Calculated with PBEsol in VASP, the density and lattice parameter a of 13 crystals of space group R32 that contain arsenic are collected in the table below. Unlike the other columns, the mean atomic mass follows directly from the formula. Some of these crystals exist only on paper, and calculations of this kind do not show which can be made.

<table>
<tr><th>crystal</th><th>density (g/cm³)</th><th>mean atomic mass (u)</th><th>a (Å)</th></tr>
<tr><td>Pb5As</td><td>10.985</td><td>185.2</td><td>5.8874</td></tr>
<tr><td>Au10SbAs</td><td>16.971</td><td>180.5</td><td>5.0986</td></tr>
<tr><td>Ag5As</td><td>10.027</td><td>102.4</td><td>5.0327</td></tr>
<tr><td>V2In3As3</td><td>7.263</td><td>83.9</td><td>7.8522</td></tr>
<tr><td>Mo3As2P</td><td>8.491</td><td>78.1</td><td>5.6886</td></tr>
<tr><td>Mo3AsP2</td><td>7.989</td><td>70.8</td><td>5.6251</td></tr>
<tr><td>V2Ga3As3</td><td>6.936</td><td>67.0</td><td>6.5112</td></tr>
<tr><td>Cr6As5P</td><td>6.676</td><td>59.8</td><td>6.1172</td></tr>
<tr><td>V2Al3As3</td><td>5.528</td><td>50.9</td><td>6.8428</td></tr>
<tr><td>Mg3V2As3</td><td>4.923</td><td>49.9</td><td>7.1215</td></tr>
<tr><td>NbAg2AsO6</td><td>5.790</td><td>48.0</td><td>5.8380</td></tr>
<tr><td>Mg6As2PBr3</td><td>3.113</td><td>47.2</td><td>8.0383</td></tr>
<tr><td>Mg6AsP2Br3</td><td>2.926</td><td>43.5</td><td>7.9879</td></tr>
</table>

Where the density is higher, the lattice parameter a is usually smaller. Pb5As and Mo3AsP2 run against this tendency: Pb5As has the higher density (10.985 g/cm³ against 7.989 g/cm³), yet its lattice parameter a is larger, 5.8874 Å against 5.6251 Å. The 3 crystals that contain magnesium have a mean lattice parameter a of 7.7159 Å, the others one of 6.0494 Å. The lattice parameter a ranges from 5.0327 Å for Ag5As to 8.0383 Å for Mg6As2PBr3. Replacing one element by the next heavier one in its group does not shift the lattice parameter a steadily: V2Al3As3 6.8428 Å, V2Ga3As3 6.5112 Å, V2In3As3 7.8522 Å.